This memo covers 20 crystals that contain niobium. Their Young's modulus and volume per atom were calculated with UPET using PET-OMat-S, and the results are tabulated below.

```
crystal      structure  Young's modulus (GPa)  volume per atom (Å³)
Ta2Nb3CN4         Amm2                    498                11.163
Ta7NbC8           C2/m                    443                11.250
Ta2Nb2CN2        I-4m2                    438                12.261
Nb4C3N           Pm-3m                    382                11.341
Zr2TaNbC2N2         Pm                    372                11.811
Ti5Nb2N7          C2/m                    361                10.030
TaNbCoRu5         Pmm2                    295                14.393
TaNb4P5          P-6m2                    292                16.153
K2NbVO6         P4/mmm                    277                12.459
NbCrW2AsP           Pm                    276                15.194
ZrTaNb4N6         C2/m                    272                11.209
HfNbSi4           F222                    258                15.437
ZrNbW2Si4           Pm                    236                15.432
HfTa2Nb2N5         R3m                    214                11.091
Nb2AgRu3          R-3m                    209                16.137
HfNbAl6           C2/m                    203                16.631
NbVNi4            Pmmn                    196                12.294
Ta3Nb3Sb2          R-3                    179                18.778
HfNbSiGe          Pmmm                    129                17.486
Ta2NbGe3         P-3m1                    113                18.314
```

A larger volume per atom tends to go with a lower Young's modulus, although not in every case. TaNbCoRu5 and HfTa2Nb2N5 are an exception: the volume per atom of TaNbCoRu5 is larger (14.393 Å³ against 11.091 Å³), but its Young's modulus of 295 GPa is higher than that of HfTa2Nb2N5 (214 GPa).